## Calculated density of states near the Fermi level and outward shift of the neighbours for point defects in crystals that contain silicon

The table below holds calculated values of density of states near the Fermi level and outward shift of the neighbours for 6 point defects in crystals that contain silicon. All of them come from PBE runs in Quantum ESPRESSO.

| crystal | crystal structure | defect | DOS within 0.4 eV of the Fermi level (states/eV per atom) | mean outward shift of neighbours (Å) |
|---|---|---|---|---|
| W2Si3Ge | Amm2 | Ge-on-Si antisite (next to 3 Ge, 2 Si and 5 W), cell of 36 atoms | 0.18 | 0.02 |
| W2SiGe | Pmm2 | Si vacancy, cell of 31 atoms | 0.45 | -0.03 |
| LuSi2 | P6/mmm | Lu vacancy, cell of 35 atoms | 0.47 | -0.08 |
| Mo3Si | Pm-3n | Si vacancy, cell of 31 atoms | 0.50 | -0.03 |
| NbSi2 | P6_222 | Si vacancy, cell of 26 atoms | 0.36 | -0.02 |
| Ti2SiGe | Pmmm | Ti vacancy (site 1 of 2), cell of 31 atoms | 0.70 | -0.06 |

A higher density of states near the Fermi level tends to go with a smaller outward shift of the neighbours. Compare the Si vacancy in Mo3Si with the Lu vacancy in LuSi2: the Si vacancy in Mo3Si has the higher density of states near the Fermi level (0.50 states/eV per atom versus 0.47 states/eV per atom) but the larger outward shift of the neighbours (-0.03 Å versus -0.08 Å).